### Films that contain selenium compared by ionisation energy, electron affinity and band gap

Listed here are 10 films that contain selenium together with their ionisation energy, electron affinity and band gap, each obtained from a PBE calculation in GPAW 26.7.0.

| crystal | crystal structure | film | ionisation energy (eV) | electron affinity (eV) | band gap (eV) |
|---|---|---|---|---|---|
| BaSe(001) | rock salt | 13.3 Å | 4.239 | 2.3 | 1.937 |
| Pb3SeS2(110) | I4/mmm | 12.2 Å | 4.482 | 3.4 | 1.110 |
| Zn4SeS3(010) | Cm | 7.8 Å | 5.998 | 3.7 | 2.261 |
| MgZnSe2(11-20) | P3m1 | 10.4 Å | 5.908 | 3.7 | 2.171 |
| CdHgSeS(11-20) | P3m1 | 4.3 Å | 5.756 | 3.8 | 1.933 |
| Ge2SnTe2Se(11-20) | P3m1 | 8.5 Å | 4.770 | 4.1 | 0.714 |
| Zn2Hg3Te4Se(010) | Cm | 6.7 Å | 5.148 | 4.1 | 1.036 |
| Zn2CdSe3(11-20) | P3m1 | 8.3 Å | 5.740 | 4.1 | 1.611 |
| Ge3TeSeS(010) | Cm | 10.0 Å | 4.980 | 4.2 | 0.731 |
| Te5Se(100) | C2 | 11.7 Å | 5.116 | 4.6 | 0.552 |

As a rule, though with exceptions, a crystal whose electron affinity is larger has a smaller band gap. Not every pair follows it, however. For Zn4SeS3(010) the electron affinity is 3.7 eV and for BaSe(001) it is 2.3 eV, so Zn4SeS3(010) has the larger electron affinity, but its band gap of 2.261 eV is larger than the 1.937 eV found for BaSe(001).

The 4 crystals that contain tellurium have a mean band gap of 0.758 eV, while the remaining ones average 1.837 eV. The band gap ranges from 0.552 eV for Te5Se(100) to 2.261 eV for Zn4SeS3(010).